# A computational survey of density and density of states near the Fermi level in crystals of three elements

I calculated the density and density of states near the Fermi level of 13 crystals of three elements with r2SCAN+D3(BJ) in VASP 6.6.1 and list the results in the table below.

```
crystal	structure	density (g/cm³)	DOS within 0.2 eV of the Fermi level (states/eV per atom)
Hf2P3I3	Pm	6.46	0.2
VS6N2	R3	2.93	0.4
PtTeSe	P6_3mc	9.58	0.5
TiSeS	P3m1	4.31	0.2
Hf2TiTe6	P-3m1	7.36	0.3
Cu4SnAs4	P-43m	6.17	0.5
HfSnSe4	P2/m	6.55	0.2
SiGeSn2	R3m	5.03	0.1
InAuO2	P4/mmm	9.72	0.4
VSbS4	P2/m	3.96	0.4
TaAlSe4	P-6m2	6.55	1.0
AlPTe4	I222	4.60	0.1
NbSnS4	P-6m2	4.49	0.6
```

The density ranges from 2.93 g/cm³ for VS6N2 to 9.72 g/cm³ for InAuO2. No consistent trend links the density to the density of states near the Fermi level among these crystals. The mean density is 3.92 g/cm³ for the 4 crystals that contain sulfur and 6.89 g/cm³ for those that do not. Although the density of Hf2P3I3 (6.46 g/cm³) is close to that of TaAlSe4 (6.55 g/cm³), their densities of states near the Fermi level differ markedly, at 0.2 states/eV per atom and 1.0 states/eV per atom.